Table of band gap and maximum atomic spin moment for crystals of four elements

The table lists the band gap and maximum atomic spin moment of 8 crystals of four elements, calculated with PBEsol in CP2K 2026.2. Prior to the calculations, each structure was relaxed using HSE06. The mean atomic mass follows directly from each formula and is not a calculated quantity.

| crystal | band gap (eV) | max. spin moment of an atom (μB) | mean atomic mass (u) |
|---|---|---|---|
| Ba2TlRuO6 (Fm-3m) | 0.0 | 0.0 | 67.61 |
| Ca2AlRuO6 (Fm-3m) | 0.0 | 1.4 | 30.42 |
| Ba2ScRuO6 (Fm-3m) | 0.0 | 1.6 | 51.67 |
| Ba2AlRuO6 (Fm-3m) | 0.0 | 1.7 | 49.87 |
| ScVB2O6 (R-3) | 0.2 | 2.1 | 21.35 |
| SrMnSO6 (P312) | 1.0 | 2.9 | 30.07 |
| SrMnTeO6 (P312) | 1.3 | 2.9 | 40.68 |
| SrMnWO6 (P312) | 1.9 | 3.0 | 46.93 |

Averaged over the 3 crystals that contain strontium, the band gap is 1.4 eV. The remaining crystals average 0.0 eV. Where the maximum atomic spin moment is larger, the band gap is mostly larger too.

Calculations with PBEsol typically give band gaps smaller than those measured.